Films that contain calcium: work function, density of states near the Fermi level and mean nearest-neighbour distance

Using PBEsol in the unnamed code, we calculated the work function, density of states near the Fermi level and mean nearest-neighbour distance of 9 films that contain calcium, and the results are listed below.

| crystal | crystal structure | film | work function (eV) | DOS within 0.2 eV of the Fermi level (states/eV per atom) | mean nearest-neighbour distance (Å) |
|---|---|---|---|---|---|
| BaCaLi4(10-10) | – | 11 Å, Ba at the surface | 2.29 | 0.8 | 3.139 |
| CaLa2Lu3(11-20) | – | 11 Å, Ca at the surface | 2.84 | 1.5 | 3.345 |
| CaLi2(10-10) | P6_3/mmc | 10.6 Å | 2.85 | 0.8 | 3.170 |
| Ca5Co6Ni4Si10(100) | – | 10 Å, Ni at the surface | 4.08 | 0.6 | 2.372 |
| CaNiGe(100) | P4/nmm | 8.3 Å | 3.32 | 0.7 | 2.487 |
| Ca5Zn4Co6Si10(100) | – | 10 Å, Zn at the surface | 4.19 | 0.6 | 2.428 |
| CaSb2(100) | Cmcm | 11.4 Å | 3.74 | 0.5 | 3.057 |
| CaRu4Sn6(001) | I-42m | 14.7 Å | 4.60 | 0.7 | 2.659 |
| SrCaVO4(001) | – | 13 Å, Ca at the surface | 2.57 | 0.4 | 2.071 |

In most cases, the crystals with a higher density of states near the Fermi level also show a larger mean nearest-neighbour distance. Counterexample: CaNiGe(100), density of states near the Fermi level 0.7 states/eV per atom, mean nearest-neighbour distance 2.487 Å, against CaSb2(100), density of states near the Fermi level 0.5 states/eV per atom, mean nearest-neighbour distance 3.057 Å. The density of states near the Fermi level is higher for CaNiGe(100), the mean nearest-neighbour distance smaller. Of all entries, CaLa2Lu3(11-20) has the highest density of states near the Fermi level at 1.5 states/eV per atom, and SrCaVO4(001) has the lowest density of states near the Fermi level at 0.4 states/eV per atom.